Mean nearest-neighbour distance and effective electron mass for a set of sheets that contain tellurium

Listed below are the mean nearest-neighbour distance and effective electron mass of 7 sheets that contain tellurium. All values were obtained from calculations with rev-vdW-DF2 in Quantum ESPRESSO.

```
crystal	form	mean nearest-neighbour distance (Å)	electron mass (mₑ)
MoTe2	4 layers	2.7290	0.5
WTe2	3 layers	2.7359	0.4
GeBi2Te4	single layer	3.0376	0.1
Ge2BiSb3Te8	single layer	2.9644	0.1
In2TeSe	2 layers	2.7660	0.1
Ge4TeSeS2	2 layers	2.5220	0.2
WMoTe4	single layer	2.7373	0.5
```

As a rule, the crystals with the larger mean nearest-neighbour distance are those with the smaller effective electron mass. This does not hold for WMoTe4 and Ge4TeSeS2. The mean nearest-neighbour distance of WMoTe4 is larger (2.7373 Å against 2.5220 Å), but its effective electron mass is larger (0.5 mₑ against 0.2 mₑ). The mean nearest-neighbour distance ranges from 2.5220 Å for Ge4TeSeS2 to 3.0376 Å for GeBi2Te4.